# Volume per atom and lattice parameter c for a set of crystals with the wurtzite structure

Here we give the volume per atom and lattice parameter c of 7 crystals with the wurtzite structure. The values come from HSE06 calculations in the unnamed code.

| crystal | volume per atom (Å³) | c (Å) |
|---|---|---|
| AlN | 10.4 | 4.9686 |
| MgS | 22.7 | 6.4496 |
| CdSe | 29.0 | 7.0876 |
| ZnS | 20.0 | 6.2782 |
| InN | 15.4 | 5.7027 |
| CdS | 25.5 | 6.7738 |
| GaN | 11.4 | 5.1780 |

Rank the crystals by volume per atom, then by lattice parameter c. The two rankings agree completely. Group the crystals that contain nitrogen. There are 3 of them, with a mean volume per atom of 12.4 Å³. The others average 24.3 Å³.